Calculated Poisson's ratio, elastic constant C33, bulk modulus and band gap for crystals of space group P4/mmm that contain oxygen

Calculated Poisson's ratio, elastic constant C33, bulk modulus and band gap for 9 crystals of space group P4/mmm that contain oxygen. Method PBEsol, program VASP.

| crystal | Poisson's ratio | C33 (GPa) | bulk modulus (GPa) | band gap (eV) |
|---|---|---|---|---|
| Ca6SiGeO2 | 0.1760 | 140 | 65.6 | 0.0 |
| BaNbPO2 | 0.2693 | 249 | 133.0 | 0.0 |
| Ba2TaSnO6 | 0.2502 | 207 | 134.8 | 0.0 |
| CdFeO2 | 0.3813 | 204 | 164.1 | 0.0 |
| NaLaZr2O6 | 0.2999 | 342 | 168.0 | 3.1 |
| NaTi2BiO6 | 0.2970 | 330 | 189.9 | 1.9 |
| SrCaNb2O6 | 0.3209 | 390 | 191.0 | 0.0 |
| LiNiO2 | 0.2790 | 493 | 193.2 | 0.0 |
| HfTiCO | 0.2460 | 571 | 258.9 | 0.0 |

The highest elastic constant C33 belongs to HfTiCO (571 GPa) and the lowest to Ca6SiGeO2 (140 GPa). In most rows a higher bulk modulus goes with a higher elastic constant C33. Exception: CdFeO2 has the higher bulk modulus (164.1 GPa vs 133.0 GPa for BaNbPO2), but its elastic constant C33 is lower (204 GPa vs 249 GPa).

Band gaps calculated with PBEsol are usually smaller than measured ones.